For this sheet I ran rVV10 calculations in the unnamed plane-wave code on 11 point defects in crystals that contain tellurium. The table gives the resulting maximum gap near the Fermi level and outward shift of the neighbours.

| crystal | crystal structure | defect | max. gap near the Fermi level (eV) | mean outward shift of neighbours (Å) |
|---|---|---|---|---|
| Ge4TeSeS2 | Pm | Se vacancy, cell of 31 atoms | 0.45 | −0.46 |
| W3MoTeSe7 | Cm | Se vacancy (site 3 of 7), cell of 23 atoms | 0.50 | −0.09 |
| W4Te7Se | Pm | Se-on-Te antisite (site 2 of 7), cell of 24 atoms | 0.69 | −0.04 |
| Ge2As2Te5 | P-3m1 | As vacancy, cell of 35 atoms | 0.36 | −0.01 |
| GeBiSbTe4 | R-3m | Ge vacancy (site 2 of 2), cell of 41 atoms | 0.41 | −0.01 |
| GeBi3SbTe7 | P3m1 | Te vacancy (site 7 of 7), cell of 35 atoms | 0.40 | −0.21 |
| Ge4SnTe4Se | R3m | Ge vacancy (site 4 of 4), cell of 29 atoms | 0.79 | 0.03 |
| Ge4TeSe2S | Pm | Ge vacancy (next to 2 Se and 1 Te), cell of 31 atoms | 0.59 | −0.08 |
| Ga4TeSe3 | P3m1 | Ga vacancy (site 4 of 4), cell of 31 atoms | 0.39 | −0.27 |
| GeSb2Te2S2 | R3m | Sb-on-S antisite (6-fold site), cell of 28 atoms | 0.35 | 0.10 |
| GeBi4Te7 | P-3m1 | Te vacancy (site 2 of 4), cell of 35 atoms | 0.22 | −0.14 |

In this table I find no clear relation between the maximum gap near the Fermi level and the outward shift of the neighbours.